## Mean nearest-neighbour distance, minimum direct gap and formation energy across crystals that contain cadmium

For 9 crystals that contain cadmium we have calculated the mean nearest-neighbour distance, minimum direct gap and formation energy with PBE+D3, using SIESTA, and the results are collected in the following table.

```json
[
  {"crystal": "Zn3Cd5Te8", "structure": "Cm", "mean nearest-neighbour distance (Å)": 2.731, "minimum direct gap (eV)": 0.861, "formation energy (eV/atom)": -0.323},
  {"crystal": "ZnCdSe2", "structure": "Pmc2_1", "mean nearest-neighbour distance (Å)": 2.496, "minimum direct gap (eV)": 1.073, "formation energy (eV/atom)": -0.593},
  {"crystal": "MgZnCd2Te4", "structure": "P222_1", "mean nearest-neighbour distance (Å)": 2.743, "minimum direct gap (eV)": 1.290, "formation energy (eV/atom)": -0.458},
  {"crystal": "Cs2CdSnBr5Cl", "structure": "Amm2", "mean nearest-neighbour distance (Å)": 2.976, "minimum direct gap (eV)": 1.667, "formation energy (eV/atom)": -1.759},
  {"crystal": "CdIBr", "structure": "P3m1", "mean nearest-neighbour distance (Å)": 2.903, "minimum direct gap (eV)": 2.259, "formation energy (eV/atom)": -1.000},
  {"crystal": "CdI2", "structure": "P3m1", "mean nearest-neighbour distance (Å)": 3.016, "minimum direct gap (eV)": 2.507, "formation energy (eV/atom)": -0.954},
  {"crystal": "CdI2", "structure": "CdI2 type", "mean nearest-neighbour distance (Å)": 3.016, "minimum direct gap (eV)": 2.619, "formation energy (eV/atom)": -0.955},
  {"crystal": "Na6CdCl8", "structure": "Fm-3m", "mean nearest-neighbour distance (Å)": 2.751, "minimum direct gap (eV)": 4.311, "formation energy (eV/atom)": -1.944},
  {"crystal": "Ba3CdF8", "structure": "Pm-3m", "mean nearest-neighbour distance (Å)": 2.517, "minimum direct gap (eV)": 4.816, "formation energy (eV/atom)": -3.642}
]
```

In the table, Ba3CdF8 has the largest minimum direct gap and Zn3Cd5Te8 the smallest, with values of 4.816 eV and 0.861 eV respectively. On the whole, crystals with a larger minimum direct gap tend to have a lower formation energy, although the trend is not without exceptions.

Looking closely, CdI2 (P3m1) and Cs2CdSnBr5Cl do not fit the pattern. The minimum direct gap is 2.507 eV for CdI2 (P3m1) and 1.667 eV for Cs2CdSnBr5Cl, while the formation energy is −0.954 eV/atom for CdI2 (P3m1) and −1.759 eV/atom for Cs2CdSnBr5Cl, so the formation energy of CdI2 (P3m1) is higher. For the 3 crystals that contain zinc, the mean minimum direct gap is 1.075 eV, and for all the others it is 3.030 eV.